### Table of elastic constant C13, lattice thermal conductivity at 300 K and elastic constant C33 for crystals that contain tungsten

Listed here are 6 crystals that contain tungsten with their elastic constant C13, lattice thermal conductivity at 300 K and elastic constant C33. I obtained every value from rVV10 calculations run in the unnamed plane-wave code.

```json
[
  {"crystal": "WS2 (P6_3/mmc)", "C13 (GPa)": 12.90, "lattice thermal conductivity at 300 K (W/(m K))": 104.5, "C33 (GPa)": 57.36},
  {"crystal": "WSe2 (P6_3/mmc)", "C13 (GPa)": 14.01, "lattice thermal conductivity at 300 K (W/(m K))": 31.0, "C33 (GPa)": 55.97},
  {"crystal": "WTe2 (P6_3/mmc)", "C13 (GPa)": 14.20, "lattice thermal conductivity at 300 K (W/(m K))": 14.5, "C33 (GPa)": 50.89},
  {"crystal": "WS2 (R3m)", "C13 (GPa)": 15.77, "lattice thermal conductivity at 300 K (W/(m K))": 103.5, "C33 (GPa)": 52.77},
  {"crystal": "WTe2 (R3m)", "C13 (GPa)": 16.54, "lattice thermal conductivity at 300 K (W/(m K))": 14.2, "C33 (GPa)": 45.66},
  {"crystal": "WSe2 (R3m)", "C13 (GPa)": 16.68, "lattice thermal conductivity at 300 K (W/(m K))": 30.4, "C33 (GPa)": 51.46}
]
```

Crystals with a higher elastic constant C33 mostly have a lower elastic constant C13. WS2 (R3m) goes against this. Its elastic constant C33 is higher than that of WTe2 (P6_3/mmc) (52.77 GPa against 50.89 GPa), yet its elastic constant C13 is higher (15.77 GPa against 14.20 GPa).